Computed Debye temperature and longitudinal speed of sound for a set of crystals of space group Cmm2

This entry collects the Debye temperature and longitudinal speed of sound of 8 crystals of space group Cmm2. The values are results of PET-OMat-S calculations performed with UPET.

```
crystal      elastic Debye temperature (K)  longitudinal speed of sound (km/s)
Ta2NbWMo2                           281.67                                4.76
ZrFe3Mo3Sn6                         347.79                                4.89
TaNbWMo3                            340.21                                5.27
Mn3Fe5                              443.61                                5.59
Ni3Rh5                              444.28                                5.74
ZrFe3Mo3Ge6                         428.77                                5.78
ZrFe3Mo3Si6                         522.59                                6.83
W2SiGeO8                            567.11                                6.88
```

- At the upper end of the range in longitudinal speed of sound stands W2SiGeO8, with 6.88 km/s. At the lower end stands Ta2NbWMo2, with 4.76 km/s.
- The Debye temperature generally increases with the longitudinal speed of sound. Where the longitudinal speed of sound is higher, the Debye temperature is for the most part higher too.
- Compare TaNbWMo3 and ZrFe3Mo3Sn6: the longitudinal speed of sound is higher for TaNbWMo3 (5.27 km/s against 4.89 km/s), whereas the Debye temperature of TaNbWMo3 is lower (340.21 K against 347.79 K). This does not follow the tendency.
- Down one group of the periodic table, with all other elements unchanged, the longitudinal speed of sound falls steadily: ZrFe3Mo3Si6 6.83 km/s, ZrFe3Mo3Ge6 5.78 km/s, ZrFe3Mo3Sn6 4.89 km/s.